## How films with (110) faces compare in mean nearest-neighbour distance and surface energy

Here are 7 films with (110) faces, each with its mean nearest-neighbour distance and surface energy. The numbers come from calculations with PET-OMAD-S, run in UPET 0.3.1.

```
crystal	crystal structure	film	mean nearest-neighbour distance (Å)	surface energy (J/m²)
In(110)	fcc	8.5 Å	3.19	0.5
LaAs(110)	rock salt	11.0 Å	2.97	0.9
Si2Sn(110)	I4_1/amd	5.2 Å	2.43	1.1
ZrHfN2(110)	P4/mmm	9.0 Å	2.20	1.4
TaNbC2(110)	P4/mmm	6.7 Å	2.16	1.6
AuPt(110)	P4/mmm	8.0 Å	2.75	1.6
NbC(110)	rock salt	11.0 Å	2.16	3.2
```

At the top of the surface energy scale sits NbC(110), with 3.2 J/m². At the bottom sits In(110), with 0.5 J/m². Crystals with a higher surface energy tend to have a smaller mean nearest-neighbour distance. Compare AuPt(110) with ZrHfN2(110). The surface energy is 1.6 J/m² for AuPt(110) and 1.4 J/m² for ZrHfN2(110). The mean nearest-neighbour distance is 2.75 Å for AuPt(110) and 2.20 Å for ZrHfN2(110). So AuPt(110) has the higher surface energy but the larger mean nearest-neighbour distance.